A table of films with (010) faces and their mean nearest-neighbour distance and surface energy

SevenNet 0.13.0 was used to compute the mean nearest-neighbour distance and surface energy of 10 films with (010) faces with SevenNet-0. The table collects the results.

```
crystal          crystal structure    film  mean nearest-neighbour distance (Å)  surface energy (J/m²)
Al2InBi2As(010)                 Cm   4.5 Å                                2.574                   0.31
WMo(010)                      Cmmm   4.4 Å                                2.541                   2.75
TaNbP2(010)                   Pmm2   5.0 Å                                2.493                   2.10
ZnGaAgSe3(010)                  Cm   4.0 Å                                2.419                   0.18
Ru2AsP(010)                 Pmn2_1  16.9 Å                                2.364                   1.09
Ti2SO(010)                    Imm2   9.2 Å                                2.158                   1.18
Li2ZrO3(010)                  C2/c   4.5 Å                                1.997                   2.40
TiTaO4(010)                   Cmmm  10.2 Å                                1.970                   0.61
MgZn3O4(010)                  Amm2   7.9 Å                                1.941                   2.42
VInO4(010)                    P2/c   5.7 Å                                1.821                   0.23
```

At the top for mean nearest-neighbour distance stands Al2InBi2As(010), with 2.574 Å. At the bottom stands VInO4(010), with 1.821 Å. There is no obvious pattern between the mean nearest-neighbour distance and the surface energy in these data. Similar mean nearest-neighbour distance does not mean similar surface energy. TiTaO4(010) and MgZn3O4(010) show this, with a mean nearest-neighbour distance of 1.970 Å and 1.941 Å but a surface energy of 0.61 J/m² and 2.42 J/m².